For 6 crystals with the rock-salt structure, we calculated the lattice parameter a and density with MS1, using VASP. The results are collected in the following table.

| crystal | a (Å) | density (g/cm³) |
|---|---|---|
| TaC | 4.45 | 14.5 |
| TaB | 4.57 | 13.4 |
| HgO | 4.89 | 12.3 |
| TaGe | 5.19 | 12.1 |
| MoP | 4.93 | 7.0 |
| MgS | 5.21 | 2.7 |

Looking at the lattice parameter a column, the values range from 4.45 Å for TaC up to 5.21 Å for MgS. The lattice parameter a and the density tend to move in opposite directions: where the lattice parameter a is larger, the density is usually lower. TaGe and MoP go against this tendency. With a lattice parameter a of 5.19 Å, TaGe is above MoP (4.93 Å), while the density of TaGe, 12.1 g/cm³, is higher than that of MoP, 7.0 g/cm³. TaGe and MgS have nearly the same lattice parameter a (5.19 Å and 5.21 Å), but clearly different values of the density: 12.1 g/cm³ and 2.7 g/cm³.